## Computed density and volume per atom for crystals of space group P6/mmm

Using VASP with PBE, we computed the density and volume per atom of 10 crystals of space group P6/mmm, and the table reports the results. The column for the mean atomic mass is derived from the formula rather than from the calculations.

```json
[
  {"crystal": "B5C2", "density (g/cm³)": 1.9, "volume per atom (Å³)": 9.98, "mean atomic mass (u)": 11.15},
  {"crystal": "ScH3Br2", "density (g/cm³)": 4.0, "volume per atom (Å³)": 14.27, "mean atomic mass (u)": 34.63},
  {"crystal": "BeSe2", "density (g/cm³)": 4.9, "volume per atom (Å³)": 19.00, "mean atomic mass (u)": 55.65},
  {"crystal": "HfH", "density (g/cm³)": 7.1, "volume per atom (Å³)": 21.10, "mean atomic mass (u)": 89.75},
  {"crystal": "TiSn2", "density (g/cm³)": 7.1, "volume per atom (Å³)": 22.39, "mean atomic mass (u)": 95.10},
  {"crystal": "ErBe", "density (g/cm³)": 6.5, "volume per atom (Å³)": 22.59, "mean atomic mass (u)": 88.14},
  {"crystal": "Ca4YB4", "density (g/cm³)": 2.3, "volume per atom (Å³)": 23.25, "mean atomic mass (u)": 32.50},
  {"crystal": "GaSb5", "density (g/cm³)": 6.1, "volume per atom (Å³)": 30.79, "mean atomic mass (u)": 113.09},
  {"crystal": "Er5Br", "density (g/cm³)": 8.2, "volume per atom (Å³)": 30.98, "mean atomic mass (u)": 152.70},
  {"crystal": "Hf4Si", "density (g/cm³)": 7.5, "volume per atom (Å³)": 32.75, "mean atomic mass (u)": 148.41}
]
```

Among these crystals, Er5Br has the highest density, 8.2 g/cm³, and B5C2 the lowest, 1.9 g/cm³. A higher density is mostly accompanied by a higher mean atomic mass in this set, though not in every case. Compared with GaSb5, HfH has a higher density (7.1 g/cm³ versus 6.1 g/cm³) but a mean atomic mass that is lower (89.75 u versus 113.09 u), contrary to the general tendency. The density of GaSb5 is below that of HfH even though the atoms of GaSb5 are heavier on average. This is explained by the volume per atom of 30.79 Å³ for GaSb5, compared with 21.10 Å³ for HfH, since the density is the mean atomic mass over the volume per atom.